The following table contains the calculated minimum direct gap and ionisation energy for 10 films that contain sulfur. All values were obtained with TPSS in VASP. Prior to these calculations, the structures were relaxed with PBEsol.

| crystal | crystal structure | film | minimum direct gap (eV) | ionisation energy (eV) |
|---|---|---|---|---|
| Ti2SO3(001) | – | 9 Å, S at the surface | 2.3 | 7.3 |
| BeCdSeS(11-20) | R3m | 3.9 Å | 3.1 | 6.3 |
| MgCd2S3(11-20) | P3m1 | 8.2 Å | 2.4 | 6.2 |
| Zn2SeS(11-20) | R3m | 5.8 Å | 2.4 | 5.8 |
| CdHg2S3(11-20) | P3m1 | 8.3 Å | 1.1 | 5.7 |
| ZnCd2SeS2(100) | I-4m2 | 6.1 Å | 1.8 | 5.6 |
| Pb3SeS2(10-10) | P-3m1 | 7.3 Å | 1.1 | 5.1 |
| BiS2(001) | C2/m | 13.2 Å | 1.5 | 4.9 |
| Ge2TeS(010) | Cm | 8.0 Å | 0.9 | 4.8 |
| BaSnS2(010) | – | 12 Å, Ba at the surface | 2.0 | 3.7 |

Of the crystals in the table, Ti2SO3(001) had the highest ionisation energy (7.3 eV) and BaSnS2(010) the lowest ionisation energy (3.7 eV). The ionisation energy tended to be higher where the minimum direct gap was larger, with some exceptions. The trend was broken by BaSnS2(010) and CdHg2S3(11-20): although the minimum direct gap was larger for BaSnS2(010) (2.0 eV) than for CdHg2S3(11-20) (1.1 eV), the ionisation energy of BaSnS2(010) was lower, at 3.7 eV against 5.7 eV.